# Computed effective electron mass and minimum direct gap: crystals that contain tellurium

We calculated the effective electron mass and minimum direct gap for 8 crystals that contain tellurium and collected the results in the table below. The method was LDA, and the program was GPAW. The structures used here came from an earlier relaxation with r2SCAN+rVV10. Note for beginners: the mean atomic mass was obtained from the chemical formula alone, not from the calculations.

```
crystal            electron mass (mₑ)  mean atomic mass (u)  minimum direct gap (eV)
W2Te3S (Cm)                     0.625                 130.4                    1.001
W4Te7Se (Pm)                    0.589                 142.3                    0.838
WTe2 (P6_3/mmc)                 0.437                 146.3                    0.965
Ge4TeSe2S (Pm)                  0.326                  76.0                    0.787
Pb4TeSeS2 (Pm)                  0.321                 137.4                    0.486
Pb2TeSe (Pmn2_1)                0.131                 155.2                    0.388
GeSnBi4Te8 (C2/m)               0.126                 146.3                    0.538
GeBi3SbTe7 (P3m1)               0.115                 142.9                    0.413
```

Next we compared the effective electron mass with the minimum direct gap. Crystals with a larger effective electron mass mostly had a larger minimum direct gap as well, though not in every case. Not all crystals followed this. Compared with WTe2, W4Te7Se had a larger effective electron mass, 0.589 mₑ against 0.437 mₑ, and still a smaller minimum direct gap, 0.838 eV against 0.965 eV. The 3 crystals that contain tungsten had a mean minimum direct gap of 0.935 eV. For the other crystals the mean was 0.522 eV.